Below are the surface energy and mean nearest-neighbour distance of 15 films with (100) faces. All values were calculated at the SevenNet-l3i5 level with SevenNet.

```
crystal         crystal structure    film  surface energy (J/m²)  mean nearest-neighbour distance (Å)
CdHg4Te5(100)               I-4m2   7.1 Å                  0.116                                2.825
Zn3Te2S(100)                I-4m2   6.3 Å                  0.263                                2.473
CdPtPb(100)                P4/nmm   7.1 Å                  0.457                                2.792
Al2O3(100)                   C2/m  22.9 Å                  0.638                                1.801
Zn2CdO3(100)               Cmc2_1   5.1 Å                  0.863                                1.955
CePt2Si2(100)              P4/nmm   8.4 Å                  1.173                                2.548
TaVO4(100)                   Cmmm   9.9 Å                  1.298                                1.933
NiGe(100)                    Pnma  10.8 Å                  1.335                                2.372
TiSi(100)                    Cmmm   5.5 Å                  1.378                                2.679
NiPdSi2(100)               Pmn2_1   6.8 Å                  1.435                                2.314
TiNbSi3Ge(100)                 C2   4.2 Å                  1.498                                2.572
Ti2N(100)                  rutile   9.9 Å                  1.877                                2.056
HfCoNiSi2(100)              I-4m2   5.5 Å                  1.934                                2.332
Co2PtIr(100)                I-4m2   7.3 Å                  2.623                                2.502
CoReB(100)                   Pnma  11.1 Å                  3.236                                2.149
```

Within this table, knowing the surface energy of a crystal tells one little about its mean nearest-neighbour distance. Of the crystals listed, CdHg4Te5(100) has the largest mean nearest-neighbour distance, at 2.825 Å, while Al2O3(100) has the smallest, at 1.801 Å.